Lattice parameters a of crystals of space group P-6m2: calculated values

Please find below the lattice parameters a of 7 crystals of space group P-6m2, which I calculated with revPBE in VASP 6.6.1. Unlike the other columns, the mean atomic mass is taken from the formula rather than from the calculations.

| crystal | a (Å) | mean atomic mass (u) |
|---|---|---|
| HfAlWC | 3.144 | 100 |
| ZrAlWC | 3.169 | 79 |
| TiAlWC | 3.037 | 68 |
| Mg2MoIN2 | 3.119 | 50 |
| Y2GaInO6 | 3.647 | 46 |
| Mg2MoBrN2 | 3.189 | 42 |
| Mg2MoN2Cl | 3.139 | 35 |

I see no clear relation between the mean atomic mass and the lattice parameter a in this table. For TiAlWC 3.037 Å, ZrAlWC 3.169 Å, HfAlWC 3.144 Å, in which one element is replaced by the next one down its group, the lattice parameter a follows no consistent direction.